Computed surface energy, mean nearest-neighbour distance, band gap and ionisation energy for a set of films with (110) faces

The table below lists the surface energy, mean nearest-neighbour distance, band gap and ionisation energy of 12 films with (110) faces. All values were calculated with PBE+D3(BJ) in CP2K.

| crystal | crystal structure | film | surface energy (J/m²) | mean nearest-neighbour distance (Å) | band gap (eV) | ionisation energy (eV) |
|---|---|---|---|---|---|---|
| RbKIBr(110) | P4/mmm | 10.6 Å | 0.2 | 3.45 | 4.09 | 5.729 |
| LiGaO2(110) | P4/mmm | 6.4 Å | 0.9 | 1.93 | 0.45 | 5.662 |
| Hg2TeSe(110) | Pmc2_1 | 7.8 Å | 0.2 | 2.68 | 0.66 | 5.087 |
| LiCl(110) | rock salt | 3.6 Å | 0.5 | 2.32 | 5.21 | 7.087 |
| SiO2(110) | rutile | 5.9 Å | 1.3 | 1.70 | 4.03 | 8.256 |
| InAs(110) | zinc blende | 8.6 Å | 0.6 | 2.65 | 0.81 | 4.884 |
| CuI(110) | zinc blende | 6.3 Å | 0.2 | 2.57 | 0.87 | 4.891 |
| AlAs(110) | zinc blende | 8.1 Å | 1.0 | 2.45 | 1.16 | 5.216 |
| KF(110) | rock salt | 3.8 Å | 0.5 | 2.51 | 4.79 | 5.811 |
| In2Si2O7(110) | C2/m | 5.1 Å | 1.1 | 1.73 | 1.87 | 7.381 |
| ZnCdTe2(110) | I-42d | 8.9 Å | 0.4 | 2.67 | 1.72 | 5.221 |
| InP(110) | zinc blende | 12.6 Å | 0.8 | 2.55 | 1.05 | 5.290 |

It can be seen that ionisation energy and band gap mostly rise together: the crystals with a higher ionisation energy usually have a larger band gap. An exception to this tendency is formed by LiGaO2(110) and CuI(110). The ionisation energy of LiGaO2(110) is higher (5.662 eV against 4.891 eV), yet its band gap (0.45 eV) is smaller than that of CuI(110) (0.87 eV). RbKIBr(110) and LiGaO2(110) have nearly the same ionisation energy, 5.729 eV and 5.662 eV, but clearly different values of band gap: 4.09 eV for RbKIBr(110) and 0.45 eV for LiGaO2(110). The largest band gap in the table is found for LiCl(110) (5.21 eV), and the smallest band gap for LiGaO2(110) (0.45 eV).